This section looks at 15 point defects in crystals that contain carbon. For each of them, the distance to the site's neighbours and change in volume per atom were calculated with PBE, using the unnamed plane-wave code.

| crystal | crystal structure | defect | mean distance to neighbours (Å) | change in volume (%) |
|---|---|---|---|---|
| TaNbCN | Pmm2 | O-doped, cell of 32 atoms | 2.28 | −0.27 |
| Ge3C | Cm | 5.56% Al | 1.99 | −1.05 |
| NbSi6C7 | R3m | 16.7% P | 1.86 | −1.37 |
| La6In2CO | P4/mmm | 16.7% Ba | 2.68 | 3.53 |
| ZrHfAl4C5 | R3m | Hg-doped, cell of 33 atoms | 2.27 | 2.77 |
| ZrHf2CN2 | P3m1 | Mo-doped, cell of 24 atoms | 2.31 | −1.20 |
| HfSi5C6 | Pm | N-doped, cell of 24 atoms | 1.96 | −0.81 |
| Si3PbC4 | P3m1 | Ga-doped, cell of 32 atoms | 2.02 | −3.04 |
| Si4Ge4PbC | Imm2 | 12.5% Sb | 2.61 | 4.74 |
| SiC | R3m | B-doped, cell of 40 atoms | 1.77 | −1.63 |
| Nb2AlC | P6_3/mmc | Mo-doped, cell of 32 atoms | 2.15 | −0.56 |
| TiTaV2C4 | P2/c | 25% Cr | 2.11 | −0.40 |
| Si2GeSnC2 | P3m1 | 25% Ga | 2.31 | −0.30 |
| Si4GeC5 | R3m | B-doped, cell of 40 atoms | 1.78 | −1.63 |
| Zr3TiWC5 | R3m | 16.7% Hf | 2.30 | −0.36 |

Among these crystals, the change in volume per atom is largest for Si4Ge4PbC with 12.5% Sb (4.74 %) and smallest for Ga-doped Si3PbC4 (−3.04 %). As a rough trend, the change in volume per atom is larger for crystals whose distance to the site's neighbours is larger. Mo-doped ZrHf2CN2 and TiTaV2C4 with 25% Cr go against this tendency. Mo-doped ZrHf2CN2 has the larger distance to the site's neighbours of the two (2.31 Å against 2.11 Å), but its change in volume per atom (−1.20 %) is smaller than that of TiTaV2C4 with 25% Cr (−0.40 %). The same kind of deviation appears for Ga-doped Si3PbC4 and NbSi6C7 with 16.7% P. The distance to the site's neighbours of Ga-doped Si3PbC4 is larger (2.02 Å against 1.86 Å), while its change in volume per atom, −3.04 %, is smaller than the value of −1.37 % for NbSi6C7 with 16.7% P.